### Mean nearest-neighbour distance and formation energy of crystals that contain manganese

The data set contains 13 crystals that contain manganese. For each, the mean nearest-neighbour distance and formation energy were calculated with PBE, using VASP.

| crystal | structure | mean nearest-neighbour distance (Å) | formation energy (eV/atom) |
|---|---|---|---|
| Ta2MnFeO8 | Cm | 1.91 | -2.257 |
| MnInO3 | P6_3/mmc | 2.00 | -1.626 |
| MgMnS2 | C2/m | 2.60 | -0.956 |
| NaMn2InSe4 | I-42m | 2.58 | -0.632 |
| Mn3S4 | Fd-3m | 2.38 | -0.534 |
| MnInPt | P6_3/mmc | 2.73 | -0.235 |
| MnFeNi5Pt | Immm | 2.52 | -0.154 |
| Mn3ZnTe4 | P-3m1 | 2.86 | -0.094 |
| MnCoPd2 | Cm | 2.61 | -0.037 |
| Mn3Fe3Pt2 | P-4m2 | 2.64 | -0.012 |
| MnFeNi2 | P4/mmm | 2.53 | -0.002 |
| CsMn2Bi2 | I4/mmm | 3.06 | 0.094 |
| MnCoBi4 | P2/m | 2.67 | 0.170 |

MnCoBi4 shows the highest formation energy in the set, 0.170 eV/atom, while Ta2MnFeO8 shows the lowest, -2.257 eV/atom. Crystals with a higher formation energy tend to have a larger mean nearest-neighbour distance as well, although the relation is not strict. MnFeNi2 and MnInPt run against the tendency: with a formation energy of -0.002 eV/atom against -0.235 eV/atom, MnFeNi2 has the higher formation energy, whereas its mean nearest-neighbour distance, 2.53 Å against 2.73 Å, is smaller.